This table contains 12 crystals that contain cadmium. Their density, volume per atom and band gap were computed in the unnamed plane-wave code with r2SCAN.

```
crystal,structure,density (g/cm³),volume per atom (Å³),band gap (eV)
LaCd3Co2,P6/mmm,8.4,19.5,0.0
Cd3C,Cu3Au type,8.3,17.5,0.0
Cd3O,Pm-3n,8.1,18.1,0.0
Cd2O,P4_2/nmc,7.5,17.7,0.0
In2CdO4,spinel,6.9,13.9,1.6
EuCd2Sb2,P-3m1,6.9,30.0,0.0
CdS,P4/mmm,6.2,19.4,0.0
CaCd3F8,Cmmm,5.6,13.1,4.3
ZnCdSe2,P-4m2,5.4,25.7,1.3
Cd3HgS4,I-42m,5.4,25.6,1.1
NaCdBr3,cubic perovskite,3.8,32.6,1.5
NaCdCl3,cubic perovskite,2.9,27.6,2.6
```

Where the density is higher, the band gap is mostly smaller. Against the trend, a higher density is found for In2CdO4 than for Cd3HgS4 (6.9 g/cm³ and 5.4 g/cm³), whereas the band gap of In2CdO4 is larger: 1.6 eV, compared with 1.1 eV. The highest density in the table is found for LaCd3Co2 (8.4 g/cm³), the lowest for NaCdCl3 (2.9 g/cm³). Averaged over the 3 crystals that contain oxygen, the density is 7.5 g/cm³, while the remaining crystals average 5.9 g/cm³.